Computed change in volume per atom and distance to the site's neighbours of point defects in crystals that contain tin

I ran PBE calculations in CP2K 2026.2 for 10 point defects in crystals that contain tin, and the table gives the change in volume per atom and distance to the site's neighbours that came out of them.

```
crystal      crystal structure                                                             defect  change in volume (%)  mean distance to neighbours (Å)
Si3Ge2SnC2                 R3m                                                            12.5% P                  3.68                           2.4838
HfTiSn2S8                 C2/m                                         Br-doped, cell of 24 atoms                  2.71                           2.8908
PtSn3P2                     P1                                                             25% Ge                  1.89                           2.6374
SnSe2                 I4_1/amd                                         Bi-doped, cell of 24 atoms                  1.30                           2.9088
Si3Ge2Sn2C3                R3m                                                           12.5% In                  1.05                           2.4876
Si2Ge5Sn                  P3m1                                         Sb-doped, cell of 32 atoms                  0.43                           2.6531
Si6Ge5Sn                  P3m1                                                           5.56% Ga                  0.26                           2.4652
SiSnC2                    P3m1                                          N-doped, cell of 32 atoms                  0.09                           2.1247
SnTe                    I4/mmm  In-doped, +1% biaxial strain in the (001) plane, cell of 32 atoms                 -0.12                           3.2048
GeSnTeS                    R3m                                                              25% P                 -3.03                           2.8395
```

The change in volume per atom ranges from -3.03 % for GeSnTeS with 25% P to 3.68 % for Si3Ge2SnC2 with 12.5% P. As far as this table goes, the distance to the site's neighbours does not follow the change in volume per atom in any recognisable way.